A computational survey of volume per atom and formation energy in crystals that contain selenium

I calculated the volume per atom and formation energy of 10 crystals that contain selenium with PBE+D3(BJ) in VASP and list the results in the table below. The column of mean atomic masses reflects only the composition given by each formula, not the calculations.

```
crystal,structure,volume per atom (Å³),formation energy (eV/atom),mean atomic mass (u)
Sb2P2Te3Se3,Pm,26.595,0.00,93
Sb2TeSeO,R3m,23.194,-0.39,93
ScGeSbSe4,R3m,23.584,-0.47,79
InSe,R3m,29.316,-0.48,97
GaIn2Se2S,Cm,26.593,-0.52,82
Ga8SeS7,P3m1,21.840,-0.70,54
Al3GaAg4Se4O4,R3m,16.784,-0.91,60
Nb2SeS3,R3m,19.074,-1.09,60
HfSiSe,P4/nmm,17.624,-1.10,95
Zr3Se2S4,P-3m1,22.605,-1.55,62
```

The formation energy ranges from -1.55 eV/atom for Zr3Se2S4 to 0.00 eV/atom for Sb2P2Te3Se3. A larger volume per atom mostly goes along with a higher formation energy in this set.

An exception is found for Zr3Se2S4 and Al3GaAg4Se4O4: the volume per atom of Zr3Se2S4 is larger (22.605 Å³ against 16.784 Å³), yet its formation energy is lower (-1.55 eV/atom against -0.91 eV/atom). Averaged over the 3 crystals that contain antimony, the formation energy is -0.29 eV/atom. The remaining crystals average -0.91 eV/atom.